Below are the minimum optical phonon frequency, formation energy and mean nearest-neighbour distance of 7 crystals that contain chlorine, all calculated in SevenNet at the SevenNet-0 level.

| crystal | min. optical phonon at Γ (cm⁻¹) | formation energy (eV/atom) | mean nearest-neighbour distance (Å) |
|---|---|---|---|
| Cs4HCl2F (Cmmm) | -128.71 | -1.631 | 3.1400 |
| Cr2PCl (P-4m2) | 45.27 | -0.031 | 2.3434 |
| SrMgCl4 (Cmc2_1) | 37.45 | -2.188 | 2.5851 |
| Lu4PClO4 (C2/m) | -50.27 | -3.031 | 2.2949 |
| LiCuCl2 (R-3m) | 20.05 | -1.075 | 2.5539 |
| Na3BrCl2 (P-6m2) | 52.47 | -1.766 | 2.8881 |
| LiAuCl2 (R-3m) | -67.46 | -0.833 | 2.6406 |

The highest formation energy belongs to Cr2PCl (-0.031 eV/atom), the lowest to Lu4PClO4 (-3.031 eV/atom). No clear link between formation energy and mean nearest-neighbour distance appears in these values. Any negative phonon frequency in the table is an imaginary one, and its presence means that this form of the structure is not stable.